This table holds the volume per atom and band gap that I calculated for 11 crystals that contain iodine. The calculations were done with PBE+D3(BJ) in VASP.

| crystal | volume per atom (Å³) | band gap (eV) |
|---|---|---|
| Zn2IN (P3m1) | 19.6 | 0.2 |
| CaZrI2O2 (P4mm) | 22.0 | 1.0 |
| W4As3Te2I3 (Pm) | 22.9 | 0.0 |
| Y2HSe2I (Pmm2) | 23.3 | 0.2 |
| NaAuICl (Pmm2) | 26.5 | 0.8 |
| CuI (wurtzite) | 26.6 | 1.3 |
| Ni3CuI8 (C2/m) | 27.9 | 0.0 |
| AgHgIBr (P3m1) | 29.5 | 0.0 |
| AgI (P6_3mc) | 31.1 | 1.4 |
| SrPbI2Br2 (C2/m) | 40.8 | 2.7 |
| CsI3 (I4/mmm) | 42.3 | 0.0 |

I see no clear relation between the band gap and the volume per atom in this table.